**Calculated minimum direct gaps of crystals of three elements**

For 10 crystals of three elements, the minimum direct gaps listed here were calculated with optB88-vdW, using Quantum ESPRESSO 7.5. Before these calculations, the structures were relaxed with another method, rev-vdW-DF2. Only the mean atomic mass was not calculated, since it follows directly from the formula.

```
crystal    structure  minimum direct gap (eV)  mean atomic mass (u)
Ge2BrN        Pmn2_1                      1.1                    60
WMo3Te8         Pmm2                      0.8                   124
Ge2SeS        Pmn2_1                      1.1                    64
MoTeSe         P-6m2                      0.5                   101
Y2Ge2Te5       P-3m1                      1.0                   107
Ge2SeS        Pmc2_1                      1.1                    64
GeSn3O4         C2/m                      2.0                    62
BSbN2          P-3m1                      2.3                    40
Pb2SeS        P4/nmm                      0.4                   131
Lu2Ge2Te5      P-3m1                      0.9                   126
```

At the top of the range in minimum direct gap stands BSbN2 with 2.3 eV, while Pb2SeS, with 0.4 eV, sits at the bottom. Where the mean atomic mass is higher, the minimum direct gap is usually smaller. One exception is Lu2Ge2Te5: its mean atomic mass is higher than that of MoTeSe (126 u against 101 u), yet its minimum direct gap, 0.9 eV, is larger than that of MoTeSe, 0.5 eV.